# Table of minimum direct gap and ionisation energy, films that contain oxygen

This memo covers 7 films that contain oxygen. For each, minimum direct gap and ionisation energy were calculated with PBEsol, using GPAW with local orbitals. All geometries come from a prior relaxation with r2SCAN.

| crystal | crystal structure | film | minimum direct gap (eV) | ionisation energy (eV) |
|---|---|---|---|---|
| Sb2O3(001) | Pccn | 8.1 Å | 2.008 | 5.20 |
| Ba2YNbO6(110) | Fm-3m | 9.0 Å | 2.214 | 5.35 |
| BiVO4(001) | I4_1/a | 5.8 Å | 2.605 | 7.25 |
| ScOF(010) | P2_1/c | 5.1 Å | 2.782 | 3.95 |
| Ta2O5(110) | C2/c | 9.1 Å | 2.916 | 6.71 |
| ScTaO4(100) | I-4m2 | 3.9 Å | 4.459 | 7.36 |
| SiO2(110) | C222_1 | 4.4 Å | 6.077 | 8.12 |

The trend is positive. Crystals whose minimum direct gap is larger usually show a higher ionisation energy. ScOF(010) and Ba2YNbO6(110) do not fit. With 2.782 eV against 2.214 eV, ScOF(010) has the larger minimum direct gap. Its ionisation energy, 3.95 eV, is nonetheless lower than that of Ba2YNbO6(110), 5.35 eV. The minimum direct gap ranges from 2.008 eV for Sb2O3(001) to 6.077 eV for SiO2(110).